Calculated effective electron mass, volume per atom, minimum direct gap and formation energy of crystals of space group R-3m

In the table, 9 crystals of space group R-3m are listed together with their effective electron mass, volume per atom, minimum direct gap and formation energy, obtained from PBE calculations performed in SIESTA.

| crystal | electron mass (mₑ) | volume per atom (Å³) | minimum direct gap (eV) | formation energy (eV/atom) |
|---|---|---|---|---|
| RbYF4 | 0.522 | 17.7 | 7.05 | -3.80 |
| CsYF4 | 0.475 | 19.0 | 7.07 | -3.80 |
| NaYF4 | 0.560 | 14.5 | 6.76 | -3.75 |
| NaLiP2F12 | 0.729 | 13.7 | 6.90 | -2.80 |
| NaLiSb2F12 | 1.017 | 17.1 | 4.06 | -2.49 |
| SrZn3O4 | 0.225 | 11.6 | 1.68 | -1.77 |
| Cs4HfSnI12 | 0.350 | 46.7 | 0.39 | -1.43 |
| Mg6As3P | 0.083 | 24.0 | 0.52 | -0.44 |
| YGa4N5 | 0.224 | 10.9 | 0.61 | -0.41 |

In general, the formation energy is lower where the minimum direct gap is larger. Compare YGa4N5 and Cs4HfSnI12: the minimum direct gap is larger for YGa4N5 (0.61 eV against 0.39 eV), whereas the formation energy of YGa4N5 is higher (-0.41 eV/atom against -1.43 eV/atom). This does not follow the tendency. The mean formation energy is -3.33 eV/atom among the 5 crystals that contain fluorine and -1.01 eV/atom among those that do not.